Using VASP at the SCAN level, we calculated the volume per atom, band gap and formation energy of 14 crystals of space group P4/mmm that contain lead. The values are listed below.

```
crystal     volume per atom (Å³)  band gap (eV)  formation energy (eV/atom)
AgPb                      23.408          0.000                       0.111
TiNbPb2O6                 12.768          0.000                      -2.400
SrNb2PbO6                 13.476          0.000                      -2.587
Na2Li4HgPb                20.297          0.000                      -0.328
Al2SnPbO6                 10.219          0.000                      -2.126
SnPb3Te3Se                32.372          0.000                      -0.391
Pb2TeS                    30.573          0.154                      -0.430
TiAl2PbO6                  9.863          0.634                      -2.517
Ba2ZrPbO6                 15.235          0.761                      -2.801
Ba2TiPbO6                 14.153          1.045                      -2.688
ZrPbSeO2                  18.881          1.169                      -2.049
HfAl2PbO6                  9.977          2.518                      -2.820
SrZr2PbO6                 14.250          3.431                      -3.181
SrHf2PbO6                 13.739          3.633                      -3.276
```

If the crystals are compared in pairs, the one with the higher formation energy usually has the smaller band gap. ZrPbSeO2 and SrNb2PbO6 go against this tendency. The formation energy is higher for ZrPbSeO2 (-2.049 eV/atom) than for SrNb2PbO6 (-2.587 eV/atom), whereas the band gap of ZrPbSeO2, 1.169 eV, is larger than that of SrNb2PbO6, 0.000 eV. Ba2ZrPbO6 and HfAl2PbO6 have nearly the same formation energy (-2.801 eV/atom and -2.820 eV/atom), but clearly different values of band gap: 0.761 eV and 2.518 eV.

Some of the crystals considered here are hypothetical, and calculations of this sort do not reveal which of them could be made.